The table below lists 11 films with (11-20) faces with their ionisation energy, electron affinity and band gap. All values were calculated with PBE in Quantum ESPRESSO.

```
crystal          crystal structure             film  ionisation energy (eV)  electron affinity (eV)  band gap (eV)
Ge3Sn(11-20)                  P3m1  4.2 Å, H-capped                     5.3                   2.924          2.411
AlGaB2N4(11-20)               P3m1            7.2 Å                     5.1                   2.947          2.131
HgCdTe2(11-20)                P3m1            4.7 Å                     5.4                   3.543          1.837
CdHgAsI(11-20)                 R3m            4.6 Å                     5.5                   3.570          1.969
GaAlN2(11-20)                 P3m1            7.9 Å                     5.7                   3.630          2.055
AlGaSbP(11-20)                 R3m            4.1 Å                     5.3                   3.671          1.673
AlAgO2(11-20)                 R-3m            4.4 Å                     5.3                   3.819          1.484
ScCuS2(11-20)                 P3m1            9.4 Å                     4.9                   3.856          1.060
ZnSiN2(11-20)                 R-3m            8.5 Å                     5.4                   4.059          1.292
Al2InP3(11-20)                P3m1            8.0 Å                     5.6                   4.135          1.459
SrSb2O6(11-20)               P-31m            8.0 Å                     7.1                   5.170          1.891
```

On the whole, a larger band gap tends to come with a smaller electron affinity. An exception: SrSb2O6(11-20) has a band gap of 1.891 eV and AlAgO2(11-20) one of 1.484 eV, so the band gap of SrSb2O6(11-20) is larger. Even so, the electron affinity of SrSb2O6(11-20) (5.170 eV) is larger than that of AlAgO2(11-20) (3.819 eV). Compare GaAlN2(11-20) with HgCdTe2(11-20) as well: with 2.055 eV against 1.837 eV, GaAlN2(11-20) has the larger band gap, but with 3.630 eV against 3.543 eV, its electron affinity is larger.